Crystals of space group Pmm2 and their density, minimum optical phonon frequency, maximum zone-centre phonon frequency without LO shift and mean nearest-neighbour distance

The density, minimum optical phonon frequency, maximum zone-centre phonon frequency without LO shift and mean nearest-neighbour distance given below for 17 crystals of space group Pmm2 were obtained from MACE-MPA-0 calculations performed with MACE.

```json
[
  {"crystal": "CaMgAsI", "density (g/cm³)": 3.0, "min. optical phonon at Γ (cm⁻¹)": 32.5, "max. phonon at Γ, no LO shift (cm⁻¹)": 359.30, "mean nearest-neighbour distance (Å)": 2.73},
  {"crystal": "AlGaAsP", "density (g/cm³)": 3.8, "min. optical phonon at Γ (cm⁻¹)": 101.0, "max. phonon at Γ, no LO shift (cm⁻¹)": 394.79, "mean nearest-neighbour distance (Å)": 2.41},
  {"crystal": "ScTaGe2O6", "density (g/cm³)": 5.6, "min. optical phonon at Γ (cm⁻¹)": -240.7, "max. phonon at Γ, no LO shift (cm⁻¹)": 764.89, "mean nearest-neighbour distance (Å)": 1.96},
  {"crystal": "CaZr2PbO6", "density (g/cm³)": 5.8, "min. optical phonon at Γ (cm⁻¹)": 36.3, "max. phonon at Γ, no LO shift (cm⁻¹)": 712.81, "mean nearest-neighbour distance (Å)": 2.13},
  {"crystal": "ZrHfSe2O2", "density (g/cm³)": 6.2, "min. optical phonon at Γ (cm⁻¹)": -29.9, "max. phonon at Γ, no LO shift (cm⁻¹)": 404.45, "mean nearest-neighbour distance (Å)": 2.25},
  {"crystal": "SrZrTiPbO6", "density (g/cm³)": 6.3, "min. optical phonon at Γ (cm⁻¹)": 20.1, "max. phonon at Γ, no LO shift (cm⁻¹)": 736.36, "mean nearest-neighbour distance (Å)": 2.07},
  {"crystal": "Zr2HfVO8", "density (g/cm³)": 6.7, "min. optical phonon at Γ (cm⁻¹)": -202.7, "max. phonon at Γ, no LO shift (cm⁻¹)": 656.18, "mean nearest-neighbour distance (Å)": 2.04},
  {"crystal": "Sr2HfPbO6", "density (g/cm³)": 7.2, "min. optical phonon at Γ (cm⁻¹)": -46.3, "max. phonon at Γ, no LO shift (cm⁻¹)": 695.21, "mean nearest-neighbour distance (Å)": 2.18},
  {"crystal": "CuAgSn2", "density (g/cm³)": 7.8, "min. optical phonon at Γ (cm⁻¹)": 31.2, "max. phonon at Γ, no LO shift (cm⁻¹)": 159.21, "mean nearest-neighbour distance (Å)": 2.83},
  {"crystal": "ZnCdFeNi", "density (g/cm³)": 8.4, "min. optical phonon at Γ (cm⁻¹)": 81.0, "max. phonon at Γ, no LO shift (cm⁻¹)": 223.90, "mean nearest-neighbour distance (Å)": 2.61},
  {"crystal": "Mn2FeCo3Ni6", "density (g/cm³)": 8.5, "min. optical phonon at Γ (cm⁻¹)": 106.2, "max. phonon at Γ, no LO shift (cm⁻¹)": 258.59, "mean nearest-neighbour distance (Å)": 2.50},
  {"crystal": "NbAg5Sn2", "density (g/cm³)": 9.3, "min. optical phonon at Γ (cm⁻¹)": 35.2, "max. phonon at Γ, no LO shift (cm⁻¹)": 156.81, "mean nearest-neighbour distance (Å)": 2.92},
  {"crystal": "Fe3CoNi4Pd4", "density (g/cm³)": 9.5, "min. optical phonon at Γ (cm⁻¹)": 85.2, "max. phonon at Γ, no LO shift (cm⁻¹)": 231.76, "mean nearest-neighbour distance (Å)": 2.60},
  {"crystal": "Zr3Hf4Sn", "density (g/cm³)": 10.2, "min. optical phonon at Γ (cm⁻¹)": 44.3, "max. phonon at Γ, no LO shift (cm⁻¹)": 126.73, "mean nearest-neighbour distance (Å)": 3.10},
  {"crystal": "Ni3Au3Sn2", "density (g/cm³)": 12.7, "min. optical phonon at Γ (cm⁻¹)": 22.2, "max. phonon at Γ, no LO shift (cm⁻¹)": 172.11, "mean nearest-neighbour distance (Å)": 2.70},
  {"crystal": "TaWN2", "density (g/cm³)": 15.8, "min. optical phonon at Γ (cm⁻¹)": 118.6, "max. phonon at Γ, no LO shift (cm⁻¹)": 525.00, "mean nearest-neighbour distance (Å)": 2.19},
  {"crystal": "Pt2WMo", "density (g/cm³)": 18.2, "min. optical phonon at Γ (cm⁻¹)": 81.3, "max. phonon at Γ, no LO shift (cm⁻¹)": 178.70, "mean nearest-neighbour distance (Å)": 2.73}
]
```

There is a general tendency for the mean nearest-neighbour distance to decrease as the maximum zone-centre phonon frequency without LO shift increases. The trend does not hold for CaMgAsI and ZnCdFeNi. The maximum zone-centre phonon frequency without LO shift is higher for CaMgAsI (359.30 cm⁻¹) than for ZnCdFeNi (223.90 cm⁻¹), but the mean nearest-neighbour distance of CaMgAsI, 2.73 Å, is larger than the 2.61 Å of ZnCdFeNi.

A mean maximum zone-centre phonon frequency without LO shift of 661.65 cm⁻¹ is found for the 6 crystals that contain oxygen, and a mean of 253.35 cm⁻¹ for all others. The maximum zone-centre phonon frequency without LO shift ranges from 126.73 cm⁻¹ for Zr3Hf4Sn to 764.89 cm⁻¹ for ScTaGe2O6. Any negative phonon frequency in the table should be read as an imaginary one, indicating that the structure is not stable as given.